Calculations with LAK in VASP provided the band gap, ionisation energy and electron affinity of 7 films with (11-20) faces, which are presented in the following table. All structures were first relaxed using LDA, and the present calculations were performed on these relaxed structures.

| crystal | crystal structure | film | band gap (eV) | ionisation energy (eV) | electron affinity (eV) |
|---|---|---|---|---|---|
| Li3Sb(11-20) | P6_3/mmc | 11.4 Å | 1.141 | 4.319 | 3.2 |
| CaZrO3(11-20) | P3m1 | 7.1 Å | 3.873 | 4.779 | 0.9 |
| CdPbTeSe(11-20) | R3m | 8.5 Å | 1.301 | 4.860 | 3.6 |
| AlBAs2(11-20) | R3m | 9.1 Å | 0.777 | 5.148 | 4.4 |
| Zn2TeSe(11-20) | P3m1 | 8.2 Å | 2.682 | 5.679 | 3.0 |
| Zn3Cd2Se2S3(11-20) | R3m | 5.9 Å | 2.716 | 6.222 | 3.5 |
| NaCNO(11-20) | R3m | 3.5 Å | 5.430 | 6.896 | 1.5 |

Among the crystals in the table, AlBAs2(11-20) has the largest electron affinity, at 4.4 eV, and CaZrO3(11-20) has the smallest electron affinity, at 0.9 eV. In the majority of cases, the crystals of larger electron affinity are those of smaller band gap. An exception is CdPbTeSe(11-20). Its electron affinity (3.6 eV) is larger than that of Li3Sb(11-20) (3.2 eV), yet its band gap, 1.301 eV, is larger than the 1.141 eV of Li3Sb(11-20).